### Computed ionisation energy, band gap and electron affinity for a set of films with (11-20) faces that contain sulfur

Using the unnamed code with r2SCAN, I calculated the ionisation energy, band gap and electron affinity of 15 films with (11-20) faces that contain sulfur, and these are the values. The geometries used here had been relaxed with PBEsol in advance.

\begin{tabular}{lrrrrr}
\hline
crystal & crystal structure & film & ionisation energy (eV) & band gap (eV) & electron affinity (eV) \\
\hline
ZnS(11-20) & R3m & 3.8 Å & 6.369 & 3.466 & 2.9 \\
Mg2Zn3S5(11-20) & R3m & 3.9 Å & 6.601 & 3.629 & 3.0 \\
VTl2CS(11-20) & P-6m2 & 3.5 Å & 3.715 & 0.678 & 3.0 \\
Zn2Cd2TeS3(11-20) & P3m1 & 4.0 Å & 6.240 & 3.066 & 3.2 \\
MgZn2CdS4(11-20) & P3m1 & 5.9 Å & 6.335 & 3.043 & 3.3 \\
MgCdSeS(11-20) & P3m1 & 4.2 Å & 6.605 & 3.265 & 3.3 \\
MgZn4Se4S(11-20) & R3m & 8.0 Å & 6.122 & 2.708 & 3.4 \\
Zn4CdS5(11-20) & R3m & 5.8 Å & 6.201 & 2.726 & 3.5 \\
Zn4Se3S(11-20) & R3m & 9.8 Å & 6.010 & 2.500 & 3.5 \\
Zn2CdHgS4(11-20) & P3m1 & 5.9 Å & 6.216 & 2.406 & 3.8 \\
Pb3TeSeS(11-20) & P3m1 & 6.5 Å & 4.620 & 0.680 & 3.9 \\
Cd4As2S(11-20) & P3m1 & 6.7 Å & 5.345 & 1.356 & 4.0 \\
Zn3Hg2S5(11-20) & R3m & 7.8 Å & 6.113 & 1.827 & 4.3 \\
AlAgS2(11-20) & P3m1 & 5.2 Å & 5.632 & 1.292 & 4.3 \\
ZnHgSeS(11-20) & R3m & 16.3 Å & 5.855 & 1.158 & 4.7 \\
\hline
\end{tabular}

At the top of the range in ionisation energy is MgCdSeS(11-20) with 6.605 eV, at the bottom VTl2CS(11-20) with 3.715 eV. Broadly, the ionisation energy rises with the band gap across the table, though not in every case. One exception is MgZn4Se4S(11-20): its band gap is larger than that of Zn2CdHgS4(11-20) (2.708 eV against 2.406 eV), yet its ionisation energy is lower (6.122 eV against 6.216 eV).